Listed below are the density of states near the Fermi level and Fermi velocity of 16 crystals that contain platinum, as calculated using r2SCAN and the unnamed code. Structural relaxation had been carried out beforehand using PBE. The mean atomic mass listed in the table follows from the composition and requires no calculation.

```
crystal,DOS within 0.2 eV of the Fermi level (states/eV per atom),mean atomic mass (u),mean Fermi velocity (×10⁵ m/s)
CuPt (R-3m),0.401,129.31,7.89
Mg2PdPt (C2/m),0.373,87.53,7.75
Al2CoPt (P4/mmm),0.266,76.99,7.54
GdZnHgPt (F-43m),0.519,154.57,7.50
Cd2PdPt (C2/m),0.423,131.58,7.00
HfPtBi (I4mm),0.427,194.18,6.82
FePt (P4/mmm),0.605,125.46,5.51
NiPtTe2 (P-3m1),0.627,127.24,5.13
MnPt3 (Cu3Au type),0.725,160.04,4.71
CoAgPdPt (Pmmm),0.698,117.08,4.66
CoNiPt (P3m1),1.015,104.24,3.70
PdPt2 (P-3m1),1.771,165.53,3.50
CoNiPdPt (Pmmm),0.952,104.78,3.38
NiPt (C2/m),1.036,126.89,3.23
Ni2PdPt (Pmmm),1.161,104.72,2.95
DyPtBi (half-Heusler),2.544,188.85,0.50
```

In general, a higher density of states near the Fermi level is accompanied by a lower Fermi velocity. An exception is CuPt: its density of states near the Fermi level (0.401 states/eV per atom) is higher than that of Al2CoPt (0.266 states/eV per atom), yet its Fermi velocity (7.89 ×10⁵ m/s) is higher than that of Al2CoPt (7.54 ×10⁵ m/s). The density of states near the Fermi level is highest for DyPtBi (2.544 states/eV per atom) and lowest for Al2CoPt (0.266 states/eV per atom).